# Computed change in volume per atom, substitution energy and distance to the site's neighbours for potassium-doped crystals

This table gives calculated values, not measured ones: the change in volume per atom, substitution energy and distance to the site's neighbours of 8 potassium-doped crystals, obtained with PBEsol in VASP.

| crystal | crystal structure | defect | change in volume (%) | substitution energy (eV) | mean distance to neighbours (Å) |
|---|---|---|---|---|---|
| CsRb3H4 | Pm-3m | K-doped, cell of 32 atoms | -2.48 | -0.125 | 2.853 |
| CsF | rock salt | K-doped, cell of 32 atoms | -1.66 | 0.071 | 2.806 |
| RbMo3Te3 | P6_3/m | K-doped, cell of 28 atoms | -1.05 | 0.081 | 3.678 |
| CsCl | rock salt | K-doped, cell of 32 atoms | -1.48 | 0.188 | 3.289 |
| Cs2P3 | Fmmm | K-doped, cell of 30 atoms | -1.18 | 0.257 | 3.473 |
| BaMn2Sb2 | I4/mmm | K-doped, cell of 25 atoms | -0.19 | 1.472 | 3.569 |
| SrPb3Se2S2 | R-3m | K-doped, cell of 32 atoms | -0.33 | 2.518 | 3.172 |
| BaH2 | fluorite | K-doped, cell of 48 atoms | 0.40 | 2.992 | 2.873 |

A higher substitution energy tends to go with a larger change in volume per atom in this table. Counter to this tendency, the change in volume per atom of K-doped CsCl (-1.48 %) is smaller than that of K-doped RbMo3Te3 (-1.05 %), even though the substitution energy of K-doped CsCl is higher (0.188 eV vs 0.081 eV).

K-doped CsRb3H4 marks the lower end of the substitution energy values with -0.125 eV, and K-doped BaH2 the upper end with 2.992 eV. Among the 4 crystals that contain caesium, the mean substitution energy is 0.098 eV, against 1.766 eV for all other entries. The defects are neutral, and their energies refer to atoms exchanged with the pure elements.